### Calculated density and volume per atom of crystals of space group Pm-3m

The table lists the density and volume per atom of 10 crystals of space group Pm-3m, calculated with PBE in VASP. Mean atomic masses are taken from the formulas, not from the calculations.

| crystal | mean atomic mass (u) | density (g/cm³) | volume per atom (Å³) |
|---|---|---|---|
| CdBi3O | 151.1 | 10.0 | 25.09 |
| Sn5As3 | 102.3 | 6.5 | 25.99 |
| In4Cl | 98.9 | 4.4 | 37.27 |
| Hf3AlN4 | 77.3 | 11.4 | 11.28 |
| PtP4 | 63.8 | 5.2 | 20.46 |
| Ca3CrSe4 | 61.0 | 3.7 | 27.21 |
| Mn | 54.9 | 7.6 | 11.93 |
| YAl3N4 | 28.2 | 4.5 | 10.53 |
| Al2C3 | 18.0 | 2.5 | 11.93 |
| Li3HS | 10.8 | 1.6 | 10.92 |

The volume per atom is largest for In4Cl and smallest for YAl3N4, at 37.27 Å³ and 10.53 Å³. A higher mean atomic mass tends to go with a larger volume per atom. Compare CdBi3O with In4Cl: mean atomic mass 151.1 u against 98.9 u, volume per atom 25.09 Å³ against 37.27 Å³. The mean atomic mass of CdBi3O is higher, and still its volume per atom is smaller. Hf3AlN4 and Ca3CrSe4 also run against the tendency, since the mean atomic mass is higher for Hf3AlN4 (77.3 u against 61.0 u) but the volume per atom of Hf3AlN4 (11.28 Å³) is smaller than that of Ca3CrSe4 (27.21 Å³).